The table lists the energy above the bulk, layer spacing and mean nearest-neighbour distance of 8 sheets that contain sulfur, as calculated with SevenNet-0+D3(BJ) in SevenNet.

```
crystal	form	energy above the bulk (J/m²)	layer spacing (Å)	mean nearest-neighbour distance (Å)
Sb2Te2S	2 layers	0.445	9.8094	2.8992
W2MoS6	2 layers	0.537	5.9881	2.4082
Zr2PtSnS8	2 layers	0.446	5.4858	2.4742
Bi2S3	2 layers	0.708	5.6822	2.6752
Bi3SbTe4S2	2 layers	0.418	9.8262	2.9136
Ga2SeS	3 layers	0.310	7.8366	2.4063
Mo2TeSeS2	2 layers	0.507	6.5783	2.4737
MgAl2S4	2 layers	0.293	12.2267	2.2574
```

Bi2S3 has the highest energy above the bulk of the table, 0.708 J/m², and MgAl2S4 the lowest, 0.293 J/m². Crystals with a higher energy above the bulk tend to have a smaller layer spacing. An exception is W2MoS6: its energy above the bulk is higher than that of Zr2PtSnS8 (0.537 J/m² against 0.446 J/m²), yet its layer spacing is larger (5.9881 Å against 5.4858 Å).